Volume per atom and formation energy of crystals of space group P4/mmm

Listed here are 6 crystals of space group P4/mmm together with their volume per atom and formation energy, each obtained from a PBEsol calculation in VASP 6.6.1.

```
crystal,volume per atom (Å³),formation energy (eV/atom)
ZrNbGe2O6,13.1,-1.97
K3TaBi2O9,14.1,-1.68
Rb2AlTlCl6,30.4,-1.44
Ba2LaCu3O6,15.1,-1.95
Sc6AlB2Sb,19.4,-0.52
VGaPb2O6,11.6,-1.76
```

In general, the formation energy tends to be higher where the volume per atom is larger, though not in every case. ZrNbGe2O6 goes against this trend. Its volume per atom is larger than that of VGaPb2O6, 13.1 Å³ against 11.6 Å³. Yet its formation energy is lower, -1.97 eV/atom against -1.76 eV/atom. Of all entries, VGaPb2O6 has the smallest volume per atom at 11.6 Å³, and Rb2AlTlCl6 the largest at 30.4 Å³.